I ran PBEsol calculations in SIESTA on 10 point defects in crystals that contain silicon, and the table below collects their maximum atomic spin moment and gap between filled and empty levels. All calculations start from structures relaxed with r2SCAN.

```
crystal    crystal structure                                      defect  max. spin moment of an atom (μB)  gap between filled and empty levels (eV)
Zn2SiO4                I-42d                  In-doped, cell of 28 atoms                              0.15                                      0.00
SnSiO4                  Cmmm                Si vacancy, cell of 23 atoms                              0.55                                      0.00
CaCdSi2O6               C2/c                Cd vacancy, cell of 39 atoms                              0.29                                      0.00
ZnSiN2                 I-42d                  Li-doped, cell of 32 atoms                              0.17                                      0.00
HfSiSn2O8               Immm                Sn vacancy, cell of 23 atoms                              0.54                                      0.00
Si2SnN4                   Cc                Sn vacancy, cell of 27 atoms                              0.70                                      0.03
SiCO4                   P2_1                  Ga-doped, cell of 24 atoms                              0.46                                      0.16
YSiTe3                     –  Si-on-Te antisite, sheet, cell of 40 atoms                              1.08                                      0.50
ZrHfSi2O8              P-4m2                                     6.25% N                              0.81                                      0.54
Si3Sn3N8                 P-6                   C-doped, cell of 28 atoms                              0.70                                      0.57
```

Crystals with a larger maximum atomic spin moment mostly have a larger gap between filled and empty levels as well, though not in every case. The Si vacancy in SnSiO4 and Ga-doped SiCO4 do not fit the tendency. With 0.55 μB against 0.46 μB, the Si vacancy in SnSiO4 has the larger maximum atomic spin moment, while its gap between filled and empty levels of 0.00 eV is smaller than the 0.16 eV of Ga-doped SiCO4. I find another exception in the Si-on-Te antisite in YSiTe3 and C-doped Si3Sn3N8: the Si-on-Te antisite in YSiTe3 has the larger maximum atomic spin moment of the two (1.08 μB versus 0.70 μB) and still shows a smaller gap between filled and empty levels (0.50 eV versus 0.57 eV).